Formation energy and volume per atom of crystals that contain barium

For 8 crystals that contain barium, we calculated the formation energy and volume per atom with PBEsol, running GPAW. Here is what came out.

| crystal | formation energy (eV/atom) | volume per atom (Å³) |
|---|---|---|
| Ba3CdSn4O12 (Pmm2) | -2.043 | 13.6 |
| Ba2NbSnO6 (P4/mmm) | -2.609 | 14.1 |
| BaZrO3 (Imma) | -3.382 | 14.6 |
| BaSnTeO2 (P4/mmm) | -1.135 | 21.8 |
| BaGaAu4 (P6/mmm) | -0.345 | 22.9 |
| BaAl4 (I4/mmm) | -0.243 | 23.0 |
| Ba3SrSi8 (Cmmm) | -0.390 | 23.9 |
| BaNbMnBi2 (I-4m2) | -0.110 | 27.0 |

The volume per atom ranges from 13.6 Å³ for Ba3CdSn4O12 up to 27.0 Å³ for BaNbMnBi2. As a rough rule here, the larger the volume per atom, the higher the formation energy.

BaZrO3 and Ba3CdSn4O12 go against this. The volume per atom of BaZrO3 is larger (14.6 Å³ versus 13.6 Å³), but its formation energy, -3.382 eV/atom, is lower than the -2.043 eV/atom of Ba3CdSn4O12. Splitting the table, we find a mean volume per atom of 16.0 Å³ for the 4 crystals that contain oxygen and 24.2 Å³ for the others.